We calculate the transverse speed of sound and shear modulus of 7 crystals that contain copper with MACE-MPA-0+D3(BJ), using MACE 0.3.16, and collect the values in the table below. We take the mean atomic mass from the formula, not from the calculations.

| crystal | transverse speed of sound (km/s) | shear modulus (GPa) | mean atomic mass (u) |
|---|---|---|---|
| AlGaCu2O4 (R-3m) | 3.4 | 65.41 | 35.97 |
| CuSiSbS (R3m) | 2.3 | 25.04 | 61.36 |
| Y2ScCu2AgO6 (C2) | 2.6 | 33.25 | 46.14 |
| In2Cu2TeS3 (C2) | 1.9 | 19.83 | 72.56 |
| ScAlCu2O4 (C2/m) | 3.5 | 58.67 | 32.88 |
| In2CuAuO4 (C2/m) | 2.1 | 33.21 | 69.27 |
| CuSiPS (R3m) | 2.7 | 27.08 | 38.67 |

In this table the transverse speed of sound falls strictly as the mean atomic mass rises, so the two orders run exactly opposite. ScAlCu2O4 has the highest transverse speed of sound in the table, at 3.5 km/s, and In2Cu2TeS3 the lowest, at 1.9 km/s. Some of the crystals here exist only on paper, and calculations like these do not tell which of them can be made.